**Computed surface energy and minimum direct gap of films with (010) faces**

The surface energy and minimum direct gap of 19 films with (010) faces were calculated with PBEsol in VASP 6.6.1 and are gathered in the table that follows.

| crystal | crystal structure | film | surface energy (J/m²) | minimum direct gap (eV) |
|---|---|---|---|---|
| HfO2(010) | P2_12_12 | 7.7 Å | 2.78 | 2.159 |
| Sc3GaIn2N6(010) | C2/m | 14.4 Å | 2.06 | 0.736 |
| ScTaO4(010) | P-1 | 15.3 Å | 1.93 | 2.528 |
| ZrHfO4(010) | Pc | 15.7 Å | 1.51 | 3.724 |
| Ti2GeSnO8(010) | Immm | 9.8 Å | 1.12 | 1.021 |
| Sc2GaN3(010) | Immm | 8.9 Å | 1.08 | 0.925 |
| YIn2Cu3O6(010) | C2/m | 5.1 Å | 0.94 | 0.928 |
| Ga5InP6(010) | Cm | 17.5 Å | 0.84 | 1.354 |
| Mg4CdO5(010) | Immm | 6.5 Å | 0.83 | 2.234 |
| GeTe2O6(010) | P2_1/c | 13.7 Å | 0.80 | 2.511 |
| AlGaIn2As3P(010) | Cm | 6.2 Å | 0.71 | 0.604 |
| AlGa2As3(010) | Imm2 | 12.1 Å | 0.67 | 1.276 |
| Al2GaSb2As(010) | Imm2 | 19.1 Å | 0.66 | 0.615 |
| Al5SbAs3P(010) | Cm | 4.1 Å | 0.65 | 1.800 |
| AlGaIn3P5(010) | Cm | 4.0 Å | 0.63 | 1.835 |
| Zn3SeS2(010) | Imm2 | 11.6 Å | 0.52 | 1.973 |
| HfSnS4(010) | Pc | 6.3 Å | 0.46 | 0.916 |
| TiO2(010) | Pnma | 7.5 Å | 0.44 | 3.342 |
| Bi2Sb2Te3S3(010) | Cm | 4.1 Å | 0.24 | 1.462 |

The minimum direct gap and the surface energy show no clear relation in this table. Averaged over the 8 crystals that contain oxygen, the minimum direct gap is 2.306 eV, against 1.227 eV for the rest. The largest minimum direct gap in the set belongs to ZrHfO4(010) (3.724 eV), and the smallest belongs to AlGaIn2As3P(010) (0.604 eV). Although ScTaO4(010) and GeTe2O6(010) are almost equal in minimum direct gap (2.528 eV and 2.511 eV), they differ markedly in surface energy (1.93 J/m² and 0.80 J/m²).